**Elastic constant C11, elastic constant C44 and minimum optical phonon frequency of selected crystals of space group R-3m**

Using UPET at the PET-OMat-S level, the elastic constant C11, elastic constant C44 and minimum optical phonon frequency were obtained for 7 crystals of space group R-3m. They are listed below.

\begin{tabular}{lrrr}
\hline
crystal & C11 (GPa) & C44 (GPa) & min. optical phonon at Γ (cm⁻¹) \\
\hline
TiPdSi4 & 160 & 67 & 103 \\
Ti3Mo2N5 & 435 & 157 & 95 \\
MnCoNi6 & 292 & 19 & 86 \\
Fe4Rh & 253 & 60 & 79 \\
Ru4Mo3 & 426 & 91 & 55 \\
MgSnN2 & 346 & 90 & 184 \\
Hf2Ti2CrC5 & 430 & 164 & 79 \\
\hline
\end{tabular}

Of all the entries, MgSnN2 has the highest minimum optical phonon frequency, at 184 cm⁻¹. The lowest is that of Ru4Mo3, at 55 cm⁻¹. Across this table, the minimum optical phonon frequency gives no clear guide to the elastic constant C11.